The defect formation energy, outward shift of the neighbours and maximum shift of a host atom of scandium vacancies

Here we look at 7 scandium vacancies. For each one, the table gives the defect formation energy, outward shift of the neighbours and maximum shift of a host atom as calculated with PBE using GPAW.

| crystal | crystal structure | defect | defect formation energy (eV) | mean outward shift of neighbours (Å) | max. shift of a host atom (Å) |
|---|---|---|---|---|---|
| ScGaS3 | – | Sc vacancy, sheet, cell of 34 atoms | 8.587 | 0.0 | 0.12 |
| ScRh3B | Pm-3m | Sc vacancy, cell of 39 atoms | 5.618 | 0.0 | 0.03 |
| Sc2MnSe4 | spinel | Sc vacancy, cell of 27 atoms | 6.024 | 0.1 | 0.11 |
| ScN | rock salt | Sc vacancy, cell of 31 atoms | 5.364 | 0.1 | 0.13 |
| ScTaO4 | Cmmm | Sc vacancy, cell of 23 atoms | 13.887 | 0.1 | 0.51 |
| ScAlN2 | P-4m2 | Sc vacancy, cell of 31 atoms | 8.587 | 0.2 | 0.24 |
| NaScO2 | R-3m | Sc vacancy, cell of 27 atoms | 12.715 | 0.2 | 0.23 |

As a general pattern, the maximum shift of a host atom tends to be larger where the defect formation energy is higher. Some crystals may not follow it. Looking closely, the Sc vacancy in Sc2MnSe4 and the Sc vacancy in ScN do not fit the pattern. The defect formation energy is 6.024 eV for the Sc vacancy in Sc2MnSe4 and 5.364 eV for the Sc vacancy in ScN, while the maximum shift of a host atom is 0.11 Å for the Sc vacancy in Sc2MnSe4 and 0.13 Å for the Sc vacancy in ScN, so the maximum shift of a host atom of the Sc vacancy in Sc2MnSe4 is smaller. Among these crystals, the Sc vacancy in ScTaO4 has the largest maximum shift of a host atom (0.51 Å). The smallest value, 0.03 Å, is found for the Sc vacancy in ScRh3B.

Here every defect is neutral, and the energies assume that atoms are exchanged with the pure elements.